**Results for crystals of two elements: Young's modulus and volume per atom**

This table gives the Young's modulus and volume per atom for 16 crystals of two elements. The values come from calculations with r2SCAN+D3(BJ), done in GPAW.

```
crystal	Young's modulus (GPa)	volume per atom (Å³)
TlAg (CsCl type)	5.7	22.105
AuI (P4_2/ncm)	19.3	32.517
AuBr (P4_2/ncm)	20.6	27.694
ZnCl2 (P4_2/nmc)	28.4	23.458
HgSe (zinc blende)	34.4	29.333
CuTe (Pmmn)	43.9	22.393
SiS2 (P4_2/nmc)	56.3	20.724
SrTe (rock salt)	57.8	37.011
TiSe2 (CdI2 type)	65.9	21.677
TaS2 (CdI2 type)	84.6	19.288
InP (wurtzite)	88.5	25.313
NaF (rock salt)	90.7	12.004
TiSe2 (Pa-3)	104.6	20.583
CdS (rock salt)	105.9	19.899
AlN (wurtzite)	330.4	10.353
AlN (NiAs type)	486.8	8.360
```

The volume per atom is largest for SrTe, with 37.011 Å³. It is smallest for AlN (NiAs type), with 8.360 Å³. In most cases, a larger volume per atom goes with a lower Young's modulus. SrTe and TlAg go against this tendency. The volume per atom of SrTe is larger, 37.011 Å³ against 22.105 Å³. Yet its Young's modulus is higher, 57.8 GPa against 5.7 GPa.